Volume per atom, minimum optical phonon frequency and maximum zone-centre phonon frequency without LO shift of crystals of space group P6_3/mmc

We calculated the volume per atom, minimum optical phonon frequency and maximum zone-centre phonon frequency without LO shift of 18 crystals of space group P6_3/mmc with SevenNet-0 in SevenNet 0.13.0. The table gives the values.

```
crystal     volume per atom (Å³)  min. optical phonon at Γ (cm⁻¹)  max. phonon at Γ, no LO shift (cm⁻¹)
Ba3Nb2PbO9                  17.3                           -112.2                                 809.3
KLiS2                       24.1                            -45.7                                 492.0
InNiAu                      16.5                            -35.7                                 148.3
BaZrTe3                     34.4                            -29.9                                 144.5
Sn                          36.7                             26.8                                 155.7
Na3Bi                       31.9                             28.2                                 147.9
AlInSe3                     25.0                             28.8                                 324.1
Zn2In2O5                    13.5                             31.9                                 641.8
Ge                          23.8                             35.0                                 202.3
Nb3Al3C5                    11.6                             41.1                                 769.7
Zn3Pt2                      17.6                             42.1                                 172.9
AlAuO2                      11.5                             47.5                                 668.7
WMo2N3                      10.2                             53.0                                 719.4
Na3As                       25.6                             56.9                                 188.7
LaCrO3                      14.6                             68.2                                 653.3
ZrNi2Sb                     16.1                             72.9                                 172.8
Na3P                        23.9                             84.5                                 230.4
AlInO3                      11.3                             87.7                                 713.6
```

The largest volume per atom in the table was found for Sn (36.7 Å³), the smallest volume per atom for WMo2N3 (10.2 Å³). The maximum zone-centre phonon frequency without LO shift and the volume per atom mostly ran in opposite directions: crystals with a higher maximum zone-centre phonon frequency without LO shift generally showed a smaller volume per atom.

KLiS2 did not follow this tendency. Its maximum zone-centre phonon frequency without LO shift was higher than that of ZrNi2Sb (492.0 cm⁻¹ against 172.8 cm⁻¹), yet its volume per atom was larger, at 24.1 Å³ against 16.1 Å³. With a maximum zone-centre phonon frequency without LO shift of 148.3 cm⁻¹ for InNiAu and 147.9 cm⁻¹ for Na3Bi, the two crystals were close in maximum zone-centre phonon frequency without LO shift, yet their volume per atom came out clearly apart, at 16.5 Å³ and 31.9 Å³. Splitting the table gave a mean volume per atom of 13.6 Å³ for the 5 crystals that contain oxygen and of 22.9 Å³ for the rest. We listed imaginary phonon frequencies as negative numbers in the table. A negative frequency therefore meant that the structure was not stable in this form.